The following table brings together 10 point defects in crystals that contain nitrogen, with change in volume per atom, substitution energy, distance to the site's neighbours and density of states near the Fermi level for each, as calculated with PBEsol in the program VASP 6.6.1.

| crystal | crystal structure | defect | change in volume (%) | substitution energy (eV) | mean distance to neighbours (Å) | DOS within 0.4 eV of the Fermi level (states/eV per atom) |
|---|---|---|---|---|---|---|
| WMoN2 | P3m1 | In-doped, cell of 36 atoms | 2.113 | 1.93 | 2.37 | 0.57 |
| V2N | P-31m | O-doped, cell of 27 atoms | 0.192 | −0.69 | 2.00 | 0.63 |
| Zr2HfCN2 | P3m1 | P-doped, cell of 24 atoms | 4.194 | 3.13 | 2.44 | 0.29 |
| Ti2CN | P4/mmm | Se-doped, cell of 32 atoms | 4.595 | 2.82 | 2.34 | 0.35 |
| Ta2NbN3 | P3 | Mo-doped, cell of 36 atoms | −0.283 | 1.61 | 2.01 | 0.17 |
| TaN | P-62m | B-doped, cell of 36 atoms | 0.808 | 2.79 | 2.16 | 0.12 |
| NbN | WC type | V-doped, cell of 36 atoms | −1.058 | 0.35 | 2.17 | 0.14 |
| Ta4N5 | I4/m | P-doped, cell of 36 atoms | 2.816 | 3.54 | 2.31 | 0.24 |
| WMo3N4 | P-3m1 | B-doped, cell of 32 atoms | 0.662 | 0.15 | 2.18 | 0.37 |
| Ti2CrCN2 | P-3m1 | S-doped, cell of 24 atoms | 3.609 | 0.61 | 2.31 | 0.40 |

The highest substitution energy in the table belongs to P-doped Ta4N5, at 3.54 eV, while O-doped V2N sits at the other end with −0.69 eV. As a rule, crystals with a higher substitution energy here also have a larger change in volume per atom, though the pattern is not without exceptions. The trend does not always hold. B-doped TaN has a higher substitution energy than S-doped Ti2CrCN2 (2.79 eV against 0.61 eV), yet its change in volume per atom is smaller: 0.808 % compared with 3.609 %. Although Se-doped Ti2CN and B-doped TaN share almost the same substitution energy, namely 2.82 eV and 2.79 eV, they differ markedly in change in volume per atom, with 4.595 % and 0.808 %. A mean substitution energy of 2.65 eV for the 3 crystals that contain tantalum stands against 1.19 eV for all the others.

All defects are taken as neutral, with energies given for atoms exchanged with the pure elements.